Listed below are 10 crystals that contain boron with their formation energy and mean nearest-neighbour distance, as calculated with SevenNet-l3i5 in SevenNet 0.13.0.

| crystal | formation energy (eV/atom) | mean nearest-neighbour distance (Å) |
|---|---|---|
| YCoNi3B (C222) | −0.4437 | 2.2452 |
| MnFe2CoB2 (Cmm2) | −0.3474 | 2.1274 |
| TiFeB2 (Pmn2_1) | −0.6382 | 1.9993 |
| URuB4 (Cmmm) | −0.5386 | 1.9829 |
| FeB (Cmcm) | −0.4203 | 1.9767 |
| ThCr2B6 (Immm) | −0.6274 | 1.9667 |
| TiMn2B6 (R-3m) | −0.5806 | 1.8994 |
| AlGaInBN4 (Pm) | −0.4985 | 1.7890 |
| GaB2AsN2 (P3m1) | −0.0623 | 1.7636 |
| B7SbN6 (I-4m2) | −0.7634 | 1.6273 |

The mean nearest-neighbour distance and the formation energy showed no evident connection among these crystals.